# Computed elastic constants C11 across crystals of three elements

Calculations with PET-OMat-S, carried out in UPET, give the elastic constants C11 of the 7 crystals of three elements listed below. Derived from the formula alone, the mean atomic mass is not a calculated result.

| crystal | mean atomic mass (u) | C11 (GPa) |
|---|---|---|
| Lu3Te3N (P-62m) | 132 | 78.40 |
| Mg2In3Ag3 (P-6m2) | 90 | 57.07 |
| Ni2AgSn (F-43m) | 86 | 115.70 |
| BaZrNi10 (P6/mmm) | 68 | 203.49 |
| NiMoSi (half-Heusler) | 61 | 188.85 |
| Ga5In3N8 (P3m1) | 50 | 252.03 |
| Al6CoNi3 (P3m1) | 40 | 233.32 |

On the whole, a higher elastic constant C11 goes with a lower mean atomic mass in this table. Lu3Te3N and Mg2In3Ag3 run against this tendency: the elastic constant C11 of Lu3Te3N is higher (78.40 GPa against 57.07 GPa), yet its mean atomic mass is higher (132 u against 90 u). At one end of the range lies Ga5In3N8, with an elastic constant C11 of 252.03 GPa. At the other lies Mg2In3Ag3, with 57.07 GPa.